The table collects calculated electron affinity, surface energy, ionisation energy and mean nearest-neighbour distance for 9 films that contain cadmium. The method was LDA, and the program GPAW.

<table>
<tr><th>crystal</th><th>crystal structure</th><th>film</th><th>electron affinity (eV)</th><th>surface energy (J/m²)</th><th>ionisation energy (eV)</th><th>mean nearest-neighbour distance (Å)</th></tr>
<tr><td>Cd3Te2Se(11-20)</td><td>P3m1</td><td>4.5 Å</td><td>3.7</td><td>0.3</td><td>5.59</td><td>2.6183</td></tr>
<tr><td>CdS(001)</td><td>rock salt</td><td>10.8 Å</td><td>5.2</td><td>0.5</td><td>5.32</td><td>2.6171</td></tr>
<tr><td>Cd2TeSe(11-20)</td><td>P3m1</td><td>6.6 Å</td><td>4.1</td><td>0.4</td><td>5.78</td><td>2.6000</td></tr>
<tr><td>CdSe(10-10)</td><td>wurtzite</td><td>11.1 Å</td><td>4.7</td><td>0.4</td><td>5.79</td><td>2.5524</td></tr>
<tr><td>CdHgTeS(11-20)</td><td>P3m1</td><td>4.3 Å</td><td>3.9</td><td>0.2</td><td>5.72</td><td>2.4901</td></tr>
<tr><td>Zn2CdSe3(11-20)</td><td>P3m1</td><td>6.1 Å</td><td>4.1</td><td>0.5</td><td>5.82</td><td>2.3992</td></tr>
<tr><td>ZnCd2SeS2(010)</td><td>Cm</td><td>8.0 Å</td><td>4.4</td><td>0.5</td><td>6.01</td><td>2.3425</td></tr>
<tr><td>CdF2(110)</td><td>fluorite</td><td>9.4 Å</td><td>4.7</td><td>0.8</td><td>7.58</td><td>2.2516</td></tr>
<tr><td>ZnCdPF(11-20)</td><td>P-6m2</td><td>4.0 Å</td><td>4.2</td><td>0.4</td><td>5.83</td><td>2.2414</td></tr>
</table>

There is a tendency for mean nearest-neighbour distance and ionisation energy to run in opposite directions: a larger mean nearest-neighbour distance generally comes with a lower ionisation energy. An exception is Cd3Te2Se(11-20): its mean nearest-neighbour distance is larger than that of CdS(001) (2.6183 Å against 2.6171 Å), yet its ionisation energy is higher (5.59 eV against 5.32 eV). Although CdF2(110) and ZnCdPF(11-20) are almost alike in mean nearest-neighbour distance (2.2516 Å against 2.2414 Å), they are clearly apart in ionisation energy, with 7.58 eV and 5.83 eV. No crystal in the table exceeds Cd3Te2Se(11-20) in mean nearest-neighbour distance, which reaches 2.6183 Å there, and none falls below ZnCdPF(11-20), at 2.2414 Å.